A look at crystals of space group Imm2 through their volume per atom and density

None of the numbers in this table were measured. They are the volume per atom and density of 11 crystals of space group Imm2, computed with PET-OMat-S in UPET 0.3.1. Only the mean atomic mass does not come from the calculations, since it is determined by the formula. It is worth keeping in mind that such calculations cannot tell whether every one of these crystals can be produced. Some of them are known only from theory.

```json
[
  {"crystal": "CdHg2Te3", "mean atomic mass (u)": 149.40, "volume per atom (Å³)": 36.8, "density (g/cm³)": 6.736},
  {"crystal": "LaSmPt2Rh2", "mean atomic mass (u)": 147.54, "volume per atom (Å³)": 19.3, "density (g/cm³)": 12.721},
  {"crystal": "Au2GeS3", "mean atomic mass (u)": 93.79, "volume per atom (Å³)": 22.6, "density (g/cm³)": 6.882},
  {"crystal": "Ta2NbN3", "mean atomic mass (u)": 82.80, "volume per atom (Å³)": 11.0, "density (g/cm³)": 12.493},
  {"crystal": "GaIn2As2P", "mean atomic mass (u)": 80.03, "volume per atom (Å³)": 26.5, "density (g/cm³)": 5.017},
  {"crystal": "ZrWN2", "mean atomic mass (u)": 75.77, "volume per atom (Å³)": 11.2, "density (g/cm³)": 11.216},
  {"crystal": "TaVN2", "mean atomic mass (u)": 64.98, "volume per atom (Å³)": 9.9, "density (g/cm³)": 10.950},
  {"crystal": "TaNbCr2O8", "mean atomic mass (u)": 42.15, "volume per atom (Å³)": 11.4, "density (g/cm³)": 6.155},
  {"crystal": "AlGaCu2O4", "mean atomic mass (u)": 35.97, "volume per atom (Å³)": 10.8, "density (g/cm³)": 5.532},
  {"crystal": "Y2Sc4AlN7", "mean atomic mass (u)": 34.48, "volume per atom (Å³)": 12.1, "density (g/cm³)": 4.719},
  {"crystal": "ZnSiO3", "mean atomic mass (u)": 28.29, "volume per atom (Å³)": 9.0, "density (g/cm³)": 5.194}
]
```

- No crystal here exceeds CdHg2Te3 in volume per atom, which reaches 36.8 Å³, and none falls below ZnSiO3, at 9.0 Å³.
- There is a general tendency in the table for a higher mean atomic mass to go along with a larger volume per atom.
- Compare Ta2NbN3 and Y2Sc4AlN7: the mean atomic mass is higher for Ta2NbN3 (82.80 u, against 34.48 u), while the volume per atom is smaller (11.0 Å³, against 12.1 Å³).
- Although CdHg2Te3 and LaSmPt2Rh2 share almost the same mean atomic mass, 149.40 u and 147.54 u, the volume per atom of CdHg2Te3 is 36.8 Å³ and that of LaSmPt2Rh2 is 19.3 Å³.